# Crystals of space group Fmm2 that contain phosphorus, calculated lattice parameter b and formation energy

The following table contains calculated lattice parameter b and formation energy for 6 crystals of space group Fmm2 that contain phosphorus. The calculations used PET-MAD-S 1.6+D3(BJ) as implemented in UPET.

```
crystal         b (Å)  formation energy (eV/atom)
Ga6Cu2AsP3Te4  8.0405                      -0.386
ZnAl2P2I2      8.0791                      -0.499
Al3GaAs2P2     7.8417                      -0.605
Ga6Cu2As3PTe4  8.1395                      -0.379
AlGa3As2P2     7.8311                      -0.515
AlGaIn2As2P2   8.1375                      -0.441
```

Where the formation energy is higher, the lattice parameter b is mostly larger too. Contrary to this tendency, the lattice parameter b of Ga6Cu2AsP3Te4 (8.0405 Å) is smaller than that of ZnAl2P2I2 (8.0791 Å), even though the formation energy of Ga6Cu2AsP3Te4 (-0.386 eV/atom) is higher than that of ZnAl2P2I2 (-0.499 eV/atom).